The values in this table are maximum atomic spin moment and maximum gap near the Fermi level for 10 point defects in crystals that contain niobium, calculated in CP2K at the PBEsol level. Before these calculations, the structures had been relaxed with a different method, r2SCAN.

```
crystal    crystal structure                                             defect  max. spin moment of an atom (μB)  max. gap near the Fermi level (eV)
LiNbO3                   R3c                                            12.5% K                               0.9                               2.216
Lu2TaNbO8                 P2  Nb-on-Lu antisite (site 2 of 2), cell of 24 atoms                               1.6                               2.791
Ta3NbN4O4                 Cm                                              25% C                               0.5                               1.153
Nb2O5                   C2/c                         Cu-doped, cell of 42 atoms                               0.0                               2.302
ScNbO4                  P2/c                         Ca-doped, cell of 24 atoms                               0.1                               3.482
NbInO4                  P2/c                         Zn-doped, cell of 24 atoms                               0.1                               3.158
TaNbAl2O8                 Cm                                            4.17% P                               0.7                               1.456
LaNbO4                I4_1/a                                           12.5% Hf                               0.1                               4.010
TaNbO5                  Immm         O vacancy (next to 2 Nb), cell of 27 atoms                               0.0                               2.029
La2TaNbO8                 P2                  Ta interstitial, cell of 25 atoms                               0.5                               2.253
```

Of all the entries, LaNbO4 with 12.5% Hf comes out with the largest maximum gap near the Fermi level (4.010 eV) and Ta3NbN4O4 with 25% C with the smallest (1.153 eV). Comparing the maximum gap near the Fermi level with the maximum atomic spin moment across the table, no obvious trend shows up. The mean maximum gap near the Fermi level is 1.936 eV for the 5 crystals that contain tantalum and 3.034 eV for all the others.